Here are 9 films that contain oxygen, and for each one we've got the band gap and surface energy, computed with LDA using SIESTA.

| crystal | crystal structure | film | band gap (eV) | surface energy (J/m²) |
|---|---|---|---|---|
| TaVO5(010) | P2_1/m | 9.3 Å | 1.0 | 0.93 |
| SrZrO2(11-20) | R3m | 3.6 Å | 0.0 | 0.71 |
| SnO2(110) | rutile | 13.5 Å | 0.6 | 1.33 |
| ZrHfO4(010) | Pc | 15.1 Å | 3.5 | 2.25 |
| Ag2O(111) | Pn-3m | 10.7 Å | 0.5 | 0.80 |
| MgZnO2(110) | P4/mmm | 10.6 Å | 1.6 | 1.23 |
| Ca2CuO3(001) | Immm | 6.0 Å | 0.0 | 1.12 |
| TiNbO4(010) | Cmmm | 10.0 Å | 0.0 | 0.92 |
| HfO2(010) | P2_1/c | 10.4 Å | 2.2 | 3.13 |

Of all the crystals listed, HfO2(010) comes out with the highest surface energy, 3.13 J/m², while SrZrO2(11-20) has the lowest, 0.71 J/m². In most cases, a crystal with a larger band gap also has a higher surface energy. Ag2O(111) and Ca2CuO3(001) don't follow the trend. The band gap of Ag2O(111) is 0.5 eV, that of Ca2CuO3(001) 0.0 eV, yet Ag2O(111) has the lower surface energy: 0.80 J/m² against 1.12 J/m².